Table: band gap, electron affinity and ionisation energy for films with (11-20) faces that contain selenium

Here I collect 9 films with (11-20) faces that contain selenium together with their band gap, electron affinity and ionisation energy. All values come from my own SCAN calculations in VASP. The geometries used here come from an earlier relaxation with PBEsol, which is a different method.

| crystal | crystal structure | film | band gap (eV) | electron affinity (eV) | ionisation energy (eV) |
|---|---|---|---|---|---|
| Pb2SeS(11-20) | P3m1 | 7.6 Å | 1.693 | 3.070 | 4.763 |
| Zn2TeSe(11-20) | P3m1 | 10.3 Å | 2.055 | 3.501 | 5.557 |
| NaSbTeSe(11-20) | R3m | 10.6 Å | 0.954 | 3.770 | 4.724 |
| Zn4CdSe5(11-20) | R3m | 8.1 Å | 2.179 | 3.797 | 5.976 |
| SnPbTeSe(11-20) | R3m | 8.8 Å | 0.910 | 3.812 | 4.722 |
| Zn2Cd3Se2S3(11-20) | R3m | 8.1 Å | 2.161 | 4.000 | 6.162 |
| GeSn2Te2Se(11-20) | P3m1 | 8.5 Å | 0.648 | 4.035 | 4.684 |
| Cd5Se2S3(11-20) | R3m | 8.4 Å | 1.932 | 4.209 | 6.141 |
| CdHgSeS(11-20) | R3m | 8.5 Å | 1.291 | 4.553 | 5.844 |

If we sort the table by ionisation energy, GeSn2Te2Se(11-20) comes at one end with 4.684 eV and Zn2Cd3Se2S3(11-20) at the other with 6.162 eV. Broadly, I see ionisation energy and band gap rising and falling together here, in the sense that a higher ionisation energy tends to come with a larger band gap. Compare Zn2Cd3Se2S3(11-20) and Zn4CdSe5(11-20). The ionisation energy is 6.162 eV for Zn2Cd3Se2S3(11-20) and 5.976 eV for Zn4CdSe5(11-20), the band gap 2.161 eV and 2.179 eV. Here the crystal with the higher ionisation energy has the smaller band gap, contrary to the trend. I would single out Pb2SeS(11-20) and SnPbTeSe(11-20): close in ionisation energy (4.763 eV, 4.722 eV), clearly apart in band gap (1.693 eV, 0.910 eV). Among the 4 crystals that contain cadmium, the ionisation energy averages 6.031 eV. Among the others it averages 4.890 eV.